Calculated values (MS2, GPAW) of the band gaps for 11 crystals that contain indium follow. Relaxation of the structures was done first, with PBEsol. The mean atomic mass column follows directly from each formula.

| crystal | mean atomic mass (u) | band gap (eV) |
|---|---|---|
| InN (NiAs type) | 64.4 | 0.000 |
| AlIn3P4 (P3m1) | 61.9 | 1.578 |
| Ga3InB2P6 (P-4m2) | 44.3 | 0.817 |
| In3SbAs2 (I-4m2) | 102.7 | 0.000 |
| LiInF4 (Cmmm) | 33.0 | 4.889 |
| ScAlInN3 (P3m1) | 38.1 | 2.049 |
| YInCu2O4 (C2/m) | 49.4 | 1.195 |
| InCl (Cmcm) | 75.1 | 0.764 |
| GaInN2 (P3m1) | 53.1 | 0.338 |
| LaScIn2O6 (R3) | 51.0 | 2.936 |
| InCuTeO (Pmm2) | 80.5 | 0.000 |

On the whole, as mean atomic mass rises, band gap falls, with some departures. AlIn3P4 goes against this: its mean atomic mass is higher than that of Ga3InB2P6 (61.9 u against 44.3 u), yet its band gap is larger (1.578 eV against 0.817 eV).